For 9 crystals that contain indium we calculated the band gap and density with revPBE+D3(BJ), using CP2K, and the results are collected in the table below.

```json
[
  {"crystal": "In2PBr", "structure": "Pmn2_1", "band gap (eV)": 0.9, "density (g/cm³)": 5.274},
  {"crystal": "Al2InSb2As", "structure": "P3m1", "band gap (eV)": 0.5, "density (g/cm³)": 4.769},
  {"crystal": "Rb2InAgBr5Cl", "structure": "I4mm", "band gap (eV)": 0.3, "density (g/cm³)": 4.239},
  {"crystal": "GaInCu2O4", "structure": "P2/m", "band gap (eV)": 0.3, "density (g/cm³)": 6.193},
  {"crystal": "GaInN2", "structure": "R3m", "band gap (eV)": 0.2, "density (g/cm³)": 6.450},
  {"crystal": "GaIn6Sb2As5", "structure": "R3m", "band gap (eV)": 0.0, "density (g/cm³)": 5.570},
  {"crystal": "Cs2LiInI6", "structure": "P4/mmm", "band gap (eV)": 0.0, "density (g/cm³)": 4.480},
  {"crystal": "GaInAs2", "structure": "P-4m2", "band gap (eV)": 0.0, "density (g/cm³)": 5.479},
  {"crystal": "GaIn2Cu3Se6", "structure": "P-4m2", "band gap (eV)": 0.0, "density (g/cm³)": 5.715}
]
```

At one end of the range sits GaInN2, whose density is 6.450 g/cm³, and at the other end sits Rb2InAgBr5Cl, with 4.239 g/cm³. Across this set, knowing the density of a crystal says little about its band gap. Taken as a group, the 5 crystals that contain gallium average 5.881 g/cm³ in density, against 4.691 g/cm³ for all other entries.